Calculated elastic constant C12, elastic constant C13 and density for 12 crystals of space group P-3m1 follow. Method: rVV10, program: the unnamed code. Unlike the other columns, mean atomic mass is fixed by the formula.

| crystal | mean atomic mass (u) | C12 (GPa) | C13 (GPa) | density (g/cm³) |
|---|---|---|---|---|
| Nb3SnS8 | 54 | 19.93 | 13.81 | 4.2 |
| NbSn3S8 | 59 | 39.35 | 16.29 | 4.2 |
| Al2Cd2Se5 | 75 | 35.78 | 20.74 | 4.9 |
| YI | 108 | 26.88 | 11.45 | 5.0 |
| Ge2Sb2Se5 | 87 | 24.34 | 26.32 | 5.5 |
| SbTe | 125 | 20.06 | 25.83 | 6.1 |
| Ta3NbS8 | 74 | 34.16 | 14.69 | 6.2 |
| PtSn3Se8 | 99 | 36.22 | 25.02 | 6.4 |
| Pt3SnS8 | 80 | 47.67 | 27.41 | 6.6 |
| TaWS4 | 82 | 61.52 | 10.47 | 7.1 |
| NiPtO4 | 53 | 88.98 | 31.52 | 7.9 |
| PtTeSe | 134 | 49.79 | 35.55 | 9.2 |

Of all entries, NiPtO4 shows the highest elastic constant C12 (88.98 GPa) and Nb3SnS8 the lowest (19.93 GPa). A higher density generally goes with a higher elastic constant C12, though not in every case. Compare SbTe and NbSn3S8: density is 6.1 g/cm³ and 4.2 g/cm³, elastic constant C12 is 20.06 GPa and 39.35 GPa. So SbTe has the higher density but the lower elastic constant C12. Averaged over the 4 crystals that contain platinum, elastic constant C12 is 55.66 GPa. Over the remaining crystals it is 32.75 GPa.